## Crystals of space group Imma: shear modulus and volume per atom

The table lists the shear modulus and volume per atom of 11 crystals of space group Imma, calculated with MACE-MPA-0 in MACE.

```
crystal   shear modulus (GPa)  volume per atom (Å³)
TaNbC2                    199                  11.3
TaAlCu                    102                  14.4
MgAlInO4                   76                  11.5
Y2BiSbO7                   75                  14.2
LiTaTeO6                   73                  15.4
ZrTaAl4                    71                  17.0
TaAl4W                     53                  15.5
YNiCu                      33                  16.2
SnSO                       27                  19.1
LuGaGe                     14                  19.7
MoSnSe4                    13                  26.0
```

- TaNbC2 has the highest shear modulus in the table (199 GPa), and MoSnSe4 has the lowest (13 GPa).
- Crystals with a larger volume per atom mostly have a lower shear modulus.
- Compare TaAlCu and MgAlInO4: the volume per atom is 14.4 Å³ against 11.5 Å³, the shear modulus 102 GPa against 76 GPa, so TaAlCu combines a larger volume per atom with a shear modulus that is higher.
- TaNbC2 (11.3 Å³) and MgAlInO4 (11.5 Å³) nearly match in volume per atom. In shear modulus they differ clearly, 199 GPa against 76 GPa.